The table lists the band gaps of 9 crystals of space group Cmc2_1, as calculated with r2SCAN in VASP. Prior to these calculations, all structures were relaxed using PBEsol. The column of mean atomic masses is taken from the formulas and does not stem from the calculations.

<table>
<tr><th>crystal</th><th>mean atomic mass (u)</th><th>band gap (eV)</th></tr>
<tr><td>NiAs</td><td>66.8</td><td>0.0</td></tr>
<tr><td>B2SbN3</td><td>30.9</td><td>0.0</td></tr>
<tr><td>WP2</td><td>81.9</td><td>0.0</td></tr>
<tr><td>PdAs</td><td>90.7</td><td>0.0</td></tr>
<tr><td>ZrGeTe4</td><td>112.4</td><td>0.4</td></tr>
<tr><td>Ti2SeN2</td><td>40.5</td><td>1.1</td></tr>
<tr><td>Ta2NbN5</td><td>65.6</td><td>1.3</td></tr>
<tr><td>YInPb2Se5</td><td>112.6</td><td>1.7</td></tr>
<tr><td>Ti2N2O</td><td>27.9</td><td>2.5</td></tr>
</table>

Within this set of crystals, the mean atomic mass shows no evident dependence on the band gap. For the 4 crystals that contain nitrogen, the band gap averages 1.2 eV, whereas the remaining crystals average 0.4 eV.